## Maximum shift of a host atom, defect formation energy and density of states near the Fermi level of point defects in crystals that contain nickel from calculation

Using CP2K 2026.2 with LDA, we calculated the maximum shift of a host atom, defect formation energy and density of states near the Fermi level of 7 point defects in crystals that contain nickel, and the results are collected in the table.

| crystal | crystal structure | defect | max. shift of a host atom (Å) | defect formation energy (eV) | DOS within 0.4 eV of the Fermi level (states/eV per atom) |
|---|---|---|---|---|---|
| CoNi3Si8 | Pm-3m | Ni vacancy, cell of 23 atoms | 0.08 | 2.6 | 0.2 |
| CoNiSi4 | R-3m | Si-on-Co antisite, cell of 24 atoms | 0.12 | 3.8 | 0.3 |
| NiB | Cmcm | B vacancy, cell of 23 atoms | 0.09 | 0.3 | 0.3 |
| TiNiSi2 | P4/mmm | Ti vacancy, cell of 31 atoms | 0.13 | 1.8 | 0.5 |
| NiAs | NiAs type | Ni vacancy, cell of 31 atoms | 0.11 | 0.8 | 0.6 |
| NiTe2 | CdI2 type | Te vacancy, cell of 26 atoms | 0.18 | 1.5 | 0.6 |
| NiS2 | Pa-3 | Ni-on-S antisite, cell of 24 atoms | 0.18 | 0.6 | 0.7 |

Across the table, density of states near the Fermi level mostly increases along with maximum shift of a host atom, so a larger maximum shift of a host atom tends to mean a higher density of states near the Fermi level. For the Ti vacancy in TiNiSi2 (maximum shift of a host atom 0.13 Å, density of states near the Fermi level 0.5 states/eV per atom) and the Ni vacancy in NiAs (maximum shift of a host atom 0.11 Å, density of states near the Fermi level 0.6 states/eV per atom), the tendency fails: the larger maximum shift of a host atom belongs to the Ti vacancy in TiNiSi2, yet its density of states near the Fermi level is lower.